The table below lists the net spin moment per atom and density of states near the Fermi level of 6 crystals of space group C2, calculated with PBEsol in Quantum ESPRESSO 7.5. The mean atomic mass follows from the formula alone and is not computed.

| crystal | mean atomic mass (u) | net moment per atom (μB) | DOS within 0.2 eV of the Fermi level (states/eV per atom) |
|---|---|---|---|
| MgCrSi | 34.80 | 0.164 | 0.7 |
| CrCdSi | 64.16 | 0.154 | 0.7 |
| CrSiPb | 95.76 | 0.687 | 0.7 |
| Fe3Ni3C2 | 45.95 | 0.783 | 0.8 |
| ZnCrSi | 48.49 | 0.266 | 0.8 |
| CoNi3Pd2 | 74.64 | 0.774 | 1.4 |

At one end of the net spin moment per atom range stands Fe3Ni3C2 with 0.783 μB. At the other end stands CrCdSi with 0.154 μB. Crystals with a higher density of states near the Fermi level tend to have a larger net spin moment per atom as well. The trend does not hold for every pair. ZnCrSi has the higher density of states near the Fermi level (0.8 states/eV per atom against 0.7 states/eV per atom), yet its net spin moment per atom is smaller than that of CrSiPb (0.266 μB against 0.687 μB).